Computed values of maximum atomic spin moment and band gap for crystals of space group R-3

The maximum atomic spin moment and band gap of 6 crystals of space group R-3 were calculated with optB86b-vdW by means of VASP. The values are reported in the table below. The structures used here had previously been relaxed with rVV10. The column of mean atomic masses is derived from the formulae and does not depend on the calculations.

| crystal | max. spin moment of an atom (μB) | band gap (eV) | mean atomic mass (u) |
|---|---|---|---|
| Au2ReCl6 | 2.211 | 0.21 | 88.1 |
| Ag2ReCl6 | 2.294 | 0.59 | 68.3 |
| Li2ReCl6 | 2.331 | 0.83 | 45.9 |
| Na2ReCl6 | 2.351 | 0.86 | 49.4 |
| CrBr3 | 2.994 | 1.25 | 72.9 |
| CrI3 | 3.088 | 0.96 | 108.2 |

The values of the maximum atomic spin moment extend from 2.211 μB, obtained for Au2ReCl6, up to 3.088 μB, obtained for CrI3. In general, a larger band gap is accompanied by a larger maximum atomic spin moment, although the relation is not strict. Comparison of CrBr3 with CrI3 shows a departure from this pattern. The band gap of CrBr3 is larger (1.25 eV compared with 0.96 eV), whereas its maximum atomic spin moment is smaller (2.994 μB compared with 3.088 μB).